Listed below are the mean nearest-neighbour distance, density of states near the Fermi level and Fermi velocity of 15 crystals that contain nickel, as calculated in the unnamed code with HSE06. Unlike the other columns, the mean atomic mass is not calculated but is determined by the formula alone.

\begin{tabular}{lrrrr}
\hline
crystal & mean nearest-neighbour distance (Å) & DOS within 0.2 eV of the Fermi level (states/eV per atom) & mean Fermi velocity (×10⁵ m/s) & mean atomic mass (u) \\
\hline
NbNi2Rh (P4/mmm) & 2.595 & 0.2 & 4.125 & 78 \\
NiPdO2 (R-3m) & 1.936 & 0.5 & 3.868 & 49 \\
Ni3Si (Cu3Au type) & 2.447 & 0.3 & 1.933 & 51 \\
InNi3 (I4/mmm) & 2.573 & 0.5 & 4.907 & 73 \\
VAlNi2 (Heusler) & 2.486 & 0.5 & 4.133 & 49 \\
NiCuPdSb (Pmmm) & 2.649 & 0.4 & 7.416 & 88 \\
ZrAlNi2 (Heusler) & 2.633 & 0.6 & 4.176 & 59 \\
TaAlNi2 (Heusler) & 2.569 & 0.4 & 5.204 & 81 \\
NiCu3 (I4/mmm) & 2.520 & 0.3 & 8.537 & 62 \\
NiCu2 (I4/mmm) & 2.497 & 0.4 & 7.512 & 62 \\
NiN (zinc blende) & 1.847 & 0.6 & 7.053 & 36 \\
AlNi (CsCl type) & 2.480 & 0.3 & 9.603 & 43 \\
NiAuSnSb (P3m1) & 2.634 & 0.3 & 8.945 & 124 \\
InNiAuSn (P3m1) & 2.622 & 0.4 & 9.812 & 122 \\
NiSn (CsCl type) & 2.737 & 0.4 & 7.656 & 89 \\
\hline
\end{tabular}

Among these crystals, the mean nearest-neighbour distance is largest for NiSn (2.737 Å) and smallest for NiN (1.847 Å). As a general tendency, rather than a rule, the crystals with a larger mean nearest-neighbour distance are also those with a higher mean atomic mass. Compared with TaAlNi2, ZrAlNi2 has the larger mean nearest-neighbour distance (2.633 Å against 2.569 Å) and nevertheless the lower mean atomic mass (59 u against 81 u), contrary to the tendency. ZrAlNi2 and NiAuSnSb have nearly the same mean nearest-neighbour distance (2.633 Å and 2.634 Å), yet their mean atomic mass differs clearly (59 u against 124 u).